**On the volume per atom, density and density of states near the Fermi level of crystals that contain platinum**

For 15 crystals that contain platinum, volume per atom, density and density of states near the Fermi level were calculated with HISS in the unnamed code and are tabulated below.

```
crystal             volume per atom (Å³)  density (g/cm³)  DOS within 0.2 eV of the Fermi level (states/eV per atom)
Pd5Pt3 (R-3m)                      14.83            15.64                                                       1.25
NiPt (CsCl type)                   12.66            16.64                                                       0.94
CdPt3 (Cu3Au type)                 15.84            18.28                                                       0.73
ZrPt8 (I4/mmm)                     15.44            19.74                                                       0.67
PtMo3 (Pm-3n)                      15.09            13.29                                                       0.67
AgPt3 (Cu3Au type)                 15.41            18.67                                                       0.63
CuPt8 (I4/mmm)                     14.66            20.44                                                       0.59
CuPt2 (I4/mmm)                     14.06            17.86                                                       0.59
Al2PtIr (Heusler)                  13.74            13.33                                                       0.49
Pt3Mo (I4/mmm)                     14.82            19.08                                                       0.46
Pt3W (I4/mmm)                      14.89            21.44                                                       0.45
PtMo (Pmma)                        14.76            16.37                                                       0.33
TiAlPt2 (P4/mmm)                   14.52            13.29                                                       0.30
Pt4SiGe (P4/mmm)                   15.74            15.49                                                       0.19
PtSi (Pnma)                        14.75            12.57                                                       0.17
```

The largest volume per atom belongs to CdPt3 (15.84 Å³), the smallest to NiPt (12.66 Å³). Here the density and the volume per atom are not clearly related. In g/cm³, the density equals 1.6605 times the mean atomic mass in u over the volume per atom in Å³.